**Data set: crystals that contain iron and their degree of spin polarisation near the Fermi level and density of states near the Fermi level**

The degree of spin polarisation near the Fermi level and density of states near the Fermi level of 9 crystals that contain iron are given below. These values come from calculations with PBEsol in SIESTA 5.4.2. The geometries used here come from an earlier relaxation with PBE.

```
crystal	structure	degree of spin polarisation (%)	DOS within 0.2 eV of the Fermi level (states/eV per atom)
Fe2Pd3Pt3	P4mm	35.1	0.91
AlFeNiPt	F-43m	58.2	1.01
Na2CrFeF6	C2/m	39.0	0.73
Fe2CoNi	P4mm	59.5	1.03
FeMo	P4/mmm	19.2	0.80
FeCo3Ni3Pt	P4mm	67.1	1.13
Mn3Fe3Sn2N2	P-4m2	2.3	0.84
Fe2CuAuBi2	P-4m2	56.5	0.96
MnFeNi	I4mm	46.2	1.37
```

For FeCo3Ni3Pt the degree of spin polarisation near the Fermi level is 67.1 %, the highest value in the table. For Mn3Fe3Sn2N2 it is 2.3 %, the lowest value. Next we compare the density of states near the Fermi level with the degree of spin polarisation near the Fermi level. Crystals with a higher density of states near the Fermi level mostly have a higher degree of spin polarisation near the Fermi level as well. An example against the trend is Mn3Fe3Sn2N2 compared with Na2CrFeF6. With 0.84 states/eV per atom against 0.73 states/eV per atom, Mn3Fe3Sn2N2 has the higher density of states near the Fermi level. Its degree of spin polarisation near the Fermi level, however, is lower: 2.3 % against 39.0 %. We find the same kind of exception for MnFeNi and AlFeNiPt. Here MnFeNi has the higher density of states near the Fermi level, 1.37 states/eV per atom compared with 1.01 states/eV per atom. Its degree of spin polarisation near the Fermi level should then follow the tendency. Instead, the degree of spin polarisation near the Fermi level of MnFeNi is lower, at 46.2 % compared with 58.2 % for AlFeNiPt. Some crystals here contain nickel, namely 4 of them. Their degree of spin polarisation near the Fermi level averages 57.8 %. The rest average 30.4 %.